# Table of density of states near the Fermi level and work function for films that contain vanadium

For 7 films that contain vanadium we calculated the density of states near the Fermi level and work function with LDA in CP2K, and the results are gathered in the table below.

| crystal | crystal structure | film | DOS within 0.2 eV of the Fermi level (states/eV per atom) | work function (eV) |
|---|---|---|---|---|
| VO2(100) | – | 11 Å, O at the surface | 0.6 | 6.066 |
| VNi2(001) | Immm | 11.3 Å | 1.2 | 5.103 |
| VN(11-20) | WC type | 9.5 Å | 0.5 | 4.455 |
| YVAs4(100) | Pmn2_1 | 5.3 Å | 0.6 | 4.267 |
| V2CN(110) | P4/mmm | 4.1 Å | 0.9 | 4.213 |
| V2Cr7(111) | – | 7 Å, V at the surface | 1.0 | 3.997 |
| VCrAs2(010) | Pmc2_1 | 12.3 Å | 0.7 | 3.649 |

In this table the density of states near the Fermi level and the work function show no clear relation to each other. The work function ranges from 3.649 eV for VCrAs2(010) up to 6.066 eV for VO2(100).